We calculated the distance to the site's neighbours, change in volume per atom and maximum gap near the Fermi level of 16 point defects in crystals that contain oxygen with PBEsol, using VASP, and the results are listed below.

```
crystal     crystal structure                      defect  mean distance to neighbours (Å)  change in volume (%)  max. gap near the Fermi level (eV)
Ba2ZrHfO6              P4/mmm  In-doped, cell of 40 atoms                             2.15                 0.934                               3.259
Sc2TaNbO8                  P2   Y-doped, cell of 24 atoms                             2.23                 2.181                               3.725
NaLiTa2O6                  R3  Nb-doped, cell of 40 atoms                             1.99                −0.030                               3.226
LiMgVO4                  Cmcm  Pt-doped, cell of 28 atoms                             2.07                 3.286                               1.499
CdSeO3                   Pnma                     8.33% N                             1.75                 0.774                               2.241
HfSiGe2O8                Cmmm                     6.25% N                             1.99                 0.712                               1.877
Ga2O3                    R-3c  Zn-doped, cell of 40 atoms                             2.07                 0.455                               2.480
SiO2                 P4_12_12   B-doped, cell of 24 atoms                             1.46                −6.310                               5.397
Ba2SrTi3O9               P4mm                    5.56% Cl                             2.36                 3.159                               1.809
ZrHf3O8                  Pmm2   Y-doped, cell of 24 atoms                             2.24                 2.487                               4.434
Ba2HfTiO6                Amm2  Zr-doped, cell of 40 atoms                             2.08                 1.248                               2.624
Na6S5O                     P3  Li-doped, cell of 36 atoms                             1.92                −1.248                               0.979
AlGaO3                    R32   F-doped, cell of 40 atoms                             2.09                 2.212                               3.564
Mg2Pt3O8                 R-3m  Bi-doped, cell of 26 atoms                             2.34                 5.343                               1.176
Zn2GeSnO6                  R3  In-doped, cell of 40 atoms                             2.08                 2.866                               1.110
AlH6ClO4                 C2/c   S-doped, cell of 48 atoms                             2.21                −0.156                               3.886
```

The largest change in volume per atom in the table belongs to Bi-doped Mg2Pt3O8 (5.343 %). The smallest change in volume per atom belongs to B-doped SiO2 (−6.310 %). On the whole, a larger distance to the site's neighbours goes with a larger change in volume per atom in this table. Expect some exceptions.

Compare S-doped AlH6ClO4 with Pt-doped LiMgVO4: S-doped AlH6ClO4 has a larger distance to the site's neighbours (2.21 Å versus 2.07 Å), and still its change in volume per atom of −0.156 % is smaller than the 3.286 % of Pt-doped LiMgVO4. Likewise, Y-doped Sc2TaNbO8 and In-doped Zn2GeSnO6 do not follow the pattern. Although the distance to the site's neighbours of Y-doped Sc2TaNbO8 (2.23 Å) is larger than that of In-doped Zn2GeSnO6 (2.08 Å), the change in volume per atom of Y-doped Sc2TaNbO8 (2.181 %) is smaller than that of In-doped Zn2GeSnO6 (2.866 %).